The numbers in this table are calculated, not measured: maximum gap near the Fermi level and maximum atomic spin moment for 14 cobalt-doped crystals, from PBEsol runs in the unnamed plane-wave code.

| crystal | crystal structure | defect | max. gap near the Fermi level (eV) | max. spin moment of an atom (μB) |
|---|---|---|---|---|
| KAgO | I4/mmm | Co-doped, cell of 36 atoms | 0.7 | 1.60 |
| RuP4 | P-1 | Co-doped, cell of 30 atoms | 0.3 | 0.56 |
| GaN | zinc blende | Co-doped, cell of 32 atoms | 1.0 | 2.55 |
| SiN2 | Pa-3 | Co-doped, cell of 48 atoms | 2.3 | 0.64 |
| LiAlO2 | P4_12_12 | Co-doped, cell of 32 atoms | 1.4 | 2.64 |
| NaF | rock salt | Co-doped, cell of 32 atoms | 4.5 | 1.87 |
| LiTaO3 | R3c | Co-doped, cell of 40 atoms | 1.1 | 1.13 |
| CsLiMoO4 | F-43m | Co-doped, cell of 28 atoms | 1.9 | 1.82 |
| MgMnCr4Se8 | F-43m | Co-doped, cell of 28 atoms | 0.2 | 4.09 |
| CrBO3 | R-3c | Co-doped, cell of 40 atoms | 0.6 | 2.41 |
| Si2N2O | Cmc2_1 | Co-doped, cell of 40 atoms | 2.9 | 2.79 |
| BaNiO3 | P6_3mc | Co-doped, cell of 30 atoms | 0.7 | 0.60 |
| LiO | P6_3/mmc | Co-doped, cell of 72 atoms | 0.6 | 1.72 |
| Cs4AgAu3O4 | Fmm2 | Co-doped, cell of 36 atoms | 0.7 | 1.60 |

Co-doped MgMnCr4Se8 comes out with the largest maximum atomic spin moment, 4.09 μB. The smallest maximum atomic spin moment belongs to Co-doped RuP4, at 0.56 μB. Sorting by maximum gap near the Fermi level leaves the maximum atomic spin moment column without any clear trend.